# Results for maximum gap near the Fermi level and maximum atomic spin moment of point defects in crystals that contain aluminium

The table lists the maximum gap near the Fermi level and maximum atomic spin moment of 6 point defects in crystals that contain aluminium, as calculated with PBE+D3(BJ) in CP2K.

| crystal | crystal structure | defect | max. gap near the Fermi level (eV) | max. spin moment of an atom (μB) |
|---|---|---|---|---|
| CaAlF5 | C2/c | Pb-doped, cell of 28 atoms | 4.40 | 0.57 |
| AlCl3 | C2/m | Cl vacancy (site 2 of 2), +2.4% biaxial strain in the (001) plane, cell of 31 atoms | 2.88 | 0.44 |
| Al2Se2BrCl | Pmm2 | Al vacancy (next to 2 Cl and 4 Se), −1.2% biaxial strain in the (001) plane, cell of 23 atoms | 1.59 | 0.42 |
| AlB3P2N2 | Cm | B vacancy (site 1 of 3), cell of 31 atoms | 0.87 | 0.58 |
| AlInHgTe4 | I-4 | Te-on-In antisite, cell of 35 atoms | 0.49 | 0.39 |
| AlBPN | P-6m2 | C-doped, cell of 48 atoms | 0.31 | 0.79 |

The values show no evident connection between the maximum atomic spin moment and the maximum gap near the Fermi level. The smallest maximum atomic spin moment was calculated for the Te-on-In antisite in AlInHgTe4 and the largest for C-doped AlBPN, with values of 0.39 μB and 0.79 μB respectively.